## Results for point defects in crystals that contain silver: distance to the site's neighbours and change in volume per atom

For 14 point defects in crystals that contain silver, the distance to the site's neighbours and change in volume per atom were calculated with PBEsol. The calculations were performed with VASP, and the results are collected in the table.

```
crystal  crystal structure                                           defect  mean distance to neighbours (Å)  change in volume (%)
Ag9Au5                P3m1                                           20% Hg                           2.9792                  1.81
AgAuPd2               P2/m                       Cd-doped, cell of 32 atoms                           2.8346                  0.79
Ba2AgSb            Heusler                       Si-doped, cell of 32 atoms                           3.4612                 -1.34
AlAgTe2                 Pm                                           25% Cd                           2.8887                  1.25
AgInTe2               R-3m                       Zn-doped, cell of 28 atoms                           2.8759                 -1.66
AgO               P4_2/mmc   25% B, −0.8% biaxial strain in the (001) plane                           2.0968                  0.06
Cu3Ag               P4/mmm  4.17% Au, −2% biaxial strain in the (001) plane                           2.6774                  1.21
AgGaS2               I-42d                                           25% Zn                           2.3480                  0.70
Ag3O4               P2_1/c                                         8.33% Au                           1.9950                  0.53
CuAgS                 Pnma                                            25% P                           2.3222                  2.39
AlCu2Ag                 Pm                                         12.5% Au                           2.7162                  0.04
CaAgP                P-62m                       Cd-doped, cell of 27 atoms                           3.0300                  1.16
In5AgS8              F-43m                                           20% Zn                           2.5140                 -3.87
Cu2Ag                P-3m1                       Li-doped, cell of 27 atoms                           2.6578                 -1.51
```

For the crystals in the table, the distance to the site's neighbours gives no clear indication of the change in volume per atom. The change in volume per atom ranges from -3.87 % for In5AgS8 with 20% Zn to 2.39 % for CuAgS with 25% P.